**Minimum direct gap, formation energy and effective electron mass for a set of crystals of space group Pmn2_1**

The following table gives minimum direct gap, formation energy and effective electron mass for each of 8 crystals of space group Pmn2_1, as calculated at the PBEsol level in VASP.

\begin{tabular}{lrrr}
\hline
crystal & minimum direct gap (eV) & formation energy (eV/atom) & electron mass (mₑ) \\
\hline
YTaO4 & 4.52 & -3.1774 & 0.97 \\
LaTaO4 & 4.26 & -3.1118 & 0.77 \\
PbSO4 & 4.16 & -1.5440 & 0.77 \\
CsRbPb2I6 & 2.39 & -1.1894 & 0.48 \\
TiGeO4 & 1.61 & -2.4669 & 0.64 \\
LiGaS2 & 1.52 & -0.9479 & 0.30 \\
Li3BiO4 & 1.35 & -1.5795 & 0.49 \\
Au3PS4 & 1.23 & -0.0046 & 0.44 \\
\hline
\end{tabular}

The effective electron mass ranges from 0.30 mₑ for LiGaS2 to 0.97 mₑ for YTaO4. When the crystals are compared pairwise, the one with the larger effective electron mass mostly has the lower formation energy. An exception is found in PbSO4 and TiGeO4. The effective electron mass is 0.77 mₑ for PbSO4 and 0.64 mₑ for TiGeO4, so PbSO4 has the larger effective electron mass, while its formation energy, −1.5440 eV/atom, is higher than that of TiGeO4, −2.4669 eV/atom. If the table is split into the 5 crystals that contain oxygen and the remainder, the mean effective electron mass is 0.73 mₑ in the first group and 0.41 mₑ in the second.